For 7 crystals that contain sulfur, the table gives the shear modulus, bulk modulus and mean nearest-neighbour distance, all calculated in the unnamed code at the PBE level.

```
crystal            shear modulus (GPa)  bulk modulus (GPa)  mean nearest-neighbour distance (Å)
Sn4Te2SeS (P2/m)                  27.8                  45                               3.0352
Cd6TeSe2S3 (P31m)                 15.3                  46                               2.6136
Zr4Te3SO4 (R3)                    38.4                 111                               2.3493
Cd2SeS (R-3m)                     30.1                  66                               2.7909
Pb2SeS (R-3m)                     28.5                  50                               3.0374
CrAl3Cd2S8 (R-3m)                 34.1                  80                               2.4491
HfTiS4 (P2_12_12)                 40.8                  60                               2.3942
```

In most cases, the crystals with a higher shear modulus show a smaller mean nearest-neighbour distance. Pb2SeS doesn't follow this tendency: its shear modulus is higher than that of Cd6TeSe2S3 (28.5 GPa against 15.3 GPa), yet its mean nearest-neighbour distance is larger (3.0374 Å against 2.6136 Å).